**Table of band gaps for crystals that contain silicon**

We calculated the band gaps of 10 crystals that contain silicon with HSE06, using VASP. The table collects the results. The geometries come from an earlier relaxation with PBEsol, not from the method used for the values. The mean atomic mass is not a calculated result. It follows from the formula.

| crystal | mean atomic mass (u) | band gap (eV) |
|---|---|---|
| Al2SiO5 (Pnma) | 20 | 7.041 |
| ZrSiO4 (P2) | 31 | 6.304 |
| HfZnSi2O7 (C2) | 37 | 6.015 |
| TiSiO4 (P6_3mc) | 23 | 5.789 |
| HfSiO4 (I-4m2) | 45 | 5.626 |
| Zr2SiGeO8 (Pm) | 34 | 4.116 |
| SnSiO4 (C2/m) | 35 | 4.073 |
| Mg2SiSnN4 (Aem2) | 31 | 2.694 |
| Ba3Si2 (P4_32_12) | 94 | 0.829 |
| Ba2SrCdSiGe4 (Cm) | 88 | 0.000 |

Crystals with a larger band gap mostly have a lower mean atomic mass. Mg2SiSnN4 and HfZnSi2O7 are one counterexample. The band gap of HfZnSi2O7 (6.015 eV) is larger than that of Mg2SiSnN4 (2.694 eV), but the mean atomic mass of HfZnSi2O7 (37 u) is higher than that of Mg2SiSnN4 (31 u). Mean band gap: 5.566 eV for the 7 crystals that contain oxygen, 1.174 eV for all others. The band gap ranges from 0.000 eV for Ba2SrCdSiGe4 up to 7.041 eV for Al2SiO5.